Table of degree of spin polarisation near the Fermi level, net spin moment per atom, lattice parameter a and density for crystals of space group P4/mmm

The table gives calculated values for 9 crystals of space group P4/mmm. It shows the degree of spin polarisation near the Fermi level, net spin moment per atom, lattice parameter a and density. We used r2SCAN+rVV10 in the unnamed plane-wave code for all of them.

| crystal | degree of spin polarisation (%) | net moment per atom (μB) | a (Å) | density (g/cm³) |
|---|---|---|---|---|
| Al2CoAg | 19.14 | 0.162 | 2.8717 | 6.71 |
| TaCrC2 | 22.73 | 0.617 | 3.0865 | 10.36 |
| Sr2TiFeO6 | 44.02 | 0.380 | 3.8696 | 5.43 |
| MnAl | 45.47 | 1.317 | 2.7135 | 5.12 |
| TiFePb2O6 | 55.66 | 0.393 | 3.9049 | 8.68 |
| SrLuFe2O5 | 61.07 | 0.939 | 3.8484 | 7.06 |
| NiPt | 61.41 | 0.642 | 2.6972 | 16.26 |
| SrYFe2O5 | 61.91 | 0.940 | 3.8673 | 5.62 |
| SrLaFe2O5 | 63.23 | 0.958 | 3.9300 | 6.00 |

The degree of spin polarisation near the Fermi level is highest for SrLaFe2O5, at 63.23 %. It is lowest for Al2CoAg, at 19.14 %. There is a trend in the table. Crystals with a higher degree of spin polarisation near the Fermi level tend to have a larger net spin moment per atom. Compare NiPt with MnAl. The degree of spin polarisation near the Fermi level is higher for NiPt (61.41 %) than for MnAl (45.47 %). But the net spin moment per atom of NiPt (0.642 μB) is smaller than that of MnAl (1.317 μB). Taking only the 5 crystals that contain oxygen, the mean degree of spin polarisation near the Fermi level is 57.18 %. Taking all the others, it is 37.19 %.